Calculated mean nearest-neighbour distance and elastic constant C11 of crystals that contain tin

The table below lists the mean nearest-neighbour distance and elastic constant C11 of 16 crystals that contain tin, all calculated at the PET-MAD-S 1.6 level with UPET.

```
crystal            structure  mean nearest-neighbour distance (Å)  C11 (GPa)
GeSn             zinc blende                               2.6631         67
CdSnTeSe                P3m1                               2.7888         53
ZrSnSe4                P-4m2                               2.6423         62
Mg2AuSn                F-43m                               2.9902         14
Al5GeSn2                P3m1                               2.7273         73
KInSn           half-Heusler                               3.1992         54
LiCu3Sn2               P-3m1                               2.5185         87
Si2Ge3Sn                P3m1                               2.4348        119
Ag2AuSn                F-43m                               2.9110         68
CdSnN2                   R3m                               2.0835        186
Sn4Pb                  I-4m2                               2.8696         63
Ge4Sn2Pb3C               R3m                               2.5616         85
SiSnC2                P6_3mc                               1.9528        341
BaSnO3      cubic perovskite                               2.2363        296
SiSn2C5                 P3m1                               1.7637        167
Si6Ge9Sn                P3m1                               2.4227        131
```

Of the crystals in the table, KInSn has the largest mean nearest-neighbour distance, at 3.1992 Å, and SiSn2C5 the smallest, at 1.7637 Å. In most cases, the crystal with the higher elastic constant C11 of a given pair is the one with the smaller mean nearest-neighbour distance. Compare Ag2AuSn with ZrSnSe4: the elastic constant C11 is higher for Ag2AuSn (68 GPa, against 62 GPa), whereas the mean nearest-neighbour distance is larger (2.9110 Å, against 2.6423 Å). Another case of this kind concerns BaSnO3 and SiSn2C5. Although the elastic constant C11 of BaSnO3 is higher (296 GPa, as opposed to 167 GPa for SiSn2C5), its mean nearest-neighbour distance is larger, namely 2.2363 Å against 1.7637 Å.